For 14 films that contain nitrogen, we calculated the work function and density of states near the Fermi level with vdW-DF-C09 as implemented in SIESTA. Structural relaxation was carried out earlier with a separate method, PBEsol.

| crystal | crystal structure | film | work function (eV) | DOS within 0.2 eV of the Fermi level (states/eV per atom) |
|---|---|---|---|---|
| ZrN(10-10) | – | 8 Å, Zr at the surface | 2.73 | 0.360 |
| Ti2Mo2CN(100) | I-4m2 | 8.4 Å | 3.60 | 0.725 |
| Hf4Al2CN(11-20) | P-3m1 | 8.0 Å | 2.91 | 0.605 |
| TiMoN(110) | I4_1md | 5.9 Å | 3.26 | 0.955 |
| HfMoN2(11-20) | P-6m2 | 5.9 Å | 3.75 | 0.904 |
| TiN(001) | rock salt | 10.5 Å | 2.94 | 0.406 |
| Zr2MoN3(10-10) | – | 8 Å, Mo at the surface | 3.64 | 0.607 |
| Zr2HfN3(10-10) | P-3m1 | 11.1 Å | 3.41 | 0.383 |
| ZrTi5N6(100) | C2/m | 12.8 Å | 3.03 | 0.411 |
| HfN(10-10) | NiAs type | 8.1 Å | 3.24 | 0.337 |
| Zr2TaN3(10-10) | – | 8 Å, Ta at the surface | 3.43 | 0.328 |
| TaN(10-10) | NiAs type | 10.0 Å | 4.07 | 0.386 |
| HfNb2CN2(10-10) | P-3m1 | 5.5 Å | 3.95 | 0.481 |
| ZrHfN2(11-20) | P-6m2 | 4.7 Å | 3.23 | 0.629 |

- TiMoN(110) shows the highest density of states near the Fermi level, 0.955 states/eV per atom. At the other end, Zr2TaN3(10-10) has the lowest density of states near the Fermi level, 0.328 states/eV per atom.
- No consistent trend connects the work function with the density of states near the Fermi level in this table.
- A mean density of states near the Fermi level of 0.798 states/eV per atom is found for the 4 crystals that contain molybdenum, while the other crystals average 0.433 states/eV per atom.